# Density and mean nearest-neighbour distance of crystals that contain gallium

For 9 crystals that contain gallium we calculated the density and mean nearest-neighbour distance with PBEsol, using VASP. The results are collected in the table below. Unlike the other columns, the mean atomic mass is obtained from the formula rather than from the calculations.

```
crystal            density (g/cm³)  mean atomic mass (u)  mean nearest-neighbour distance (Å)
GaAg6Sn (Pmm2)                10.0                104.46                               2.8615
Nb6GaSn (Pm-3)                 8.9                 93.23                               2.6137
Al3Ga2P4N (Imm2)               3.3                 35.83                               2.2003
YSc4GaN6 (P4mm)                5.0                 35.21                               2.1561
GaSb3As4 (P3m1)                5.3                 91.84                               2.6768
AlGaIn2N4 (Pc)                 6.1                 47.80                               1.9750
Ga8As7N (P3m1)                 5.4                 68.52                               2.2885
GaIn4Sb3N2 (Imm2)              6.4                 92.23                               2.3008
AlGaAu (R-3m)                  8.9                 97.89                               2.5918
```

Crystals with a higher mean atomic mass generally have a larger mean nearest-neighbour distance as well. AlGaAu and GaSb3As4 depart from this pattern: with 97.89 u against 91.84 u, AlGaAu has the higher mean atomic mass, yet its mean nearest-neighbour distance of 2.5918 Å is smaller than the 2.6768 Å found for GaSb3As4. Values of the mean nearest-neighbour distance range from 1.9750 Å for AlGaIn2N4 to 2.8615 Å for GaAg6Sn.

It should be borne in mind that some of these crystals are purely hypothetical, and calculations of this type do not reveal which of them can be made.